Each of the 14 films with (11-20) faces in the table was calculated with r2SCAN in GPAW 26.7.0, and the columns give the resulting density of states near the Fermi level and work function. Before these calculations, all structures had been relaxed with PBEsol.

```
crystal           crystal structure                     film  DOS within 0.2 eV of the Fermi level (states/eV per atom)  work function (eV)
CaAlSi(11-20)                 P-6m2                   10.5 Å                                                      0.418               4.243
AlB2(11-20)                  P6/mmm                   10.5 Å                                                      0.157               4.771
BeGeAs2(11-20)                  R3m                    5.7 Å                                                      0.247               5.522
Sc5Hf2B14(11-20)                  –  11 Å, Hf at the surface                                                      0.393               4.130
AuSnBi(11-20)                  P3m1                    8.4 Å                                                      0.563               4.310
MoC(11-20)                  WC type                   10.1 Å                                                      0.397               4.215
ZnAl4Pd(11-20)                 R-3m                    6.2 Å                                                      0.424               4.527
AlAg(11-20)                    R-3m                    8.7 Å                                                      0.389               4.433
CuSn(11-20)               NiAs type                    8.2 Å                                                      0.418               4.595
GaInTe2(11-20)                 R-3m                    6.4 Å                                                      0.270               4.467
AlCuTe2(11-20)                 R-3m                    5.9 Å                                                      0.375               4.538
BaGa4Sn(11-20)                 P3m1                    9.5 Å                                                      0.389               3.354
ScB2(11-20)                       –  11 Å, Sc at the surface                                                      0.340               3.768
TlAuP2(11-20)                   R3m                    8.1 Å                                                      0.488               5.280
```

The work function ranges from 3.354 eV for BaGa4Sn(11-20) to 5.522 eV for BeGeAs2(11-20). The data give no sign of a clear connection between work function and density of states near the Fermi level.